This table presents the distance to the site's neighbours and change in volume per atom of 8 selenium-doped crystals. The values were computed with BEEF-vdW using VASP.

| crystal | crystal structure | defect | mean distance to neighbours (Å) | change in volume (%) |
|---|---|---|---|---|
| Ba3SiO5 | I4/mcm | Se-doped, cell of 36 atoms | 2.25 | 6.07 |
| MgAl2O4 | Cmcm | Se-doped, cell of 70 atoms | 2.29 | 3.39 |
| Si3N4 | P6_3/m | Se-doped, cell of 28 atoms | 1.98 | 3.07 |
| ZnO | wurtzite | Se-doped, cell of 36 atoms | 2.29 | 2.54 |
| GaIn4SbP4 | R3m | Se-doped, cell of 30 atoms | 2.75 | 2.10 |
| Hf3Te2 | I4/mmm | Se-doped, cell of 25 atoms | 2.79 | -0.86 |
| PdTe | NiAs type | Se-doped, cell of 32 atoms | 2.80 | -0.88 |
| Zr3Te2 | I4/mmm | Se-doped, cell of 25 atoms | 2.80 | -0.88 |

The 3 crystals that contain tellurium have a mean distance to the site's neighbours of 2.80 Å, compared with 2.31 Å for the others. As a rule, those crystals whose change in volume per atom is larger have a distance to the site's neighbours that is smaller. Not every crystal fits. Se-doped Ba3SiO5 has a larger change in volume per atom than Se-doped Si3N4 (6.07 % against 3.07 %), but a larger distance to the site's neighbours (2.25 Å against 1.98 Å).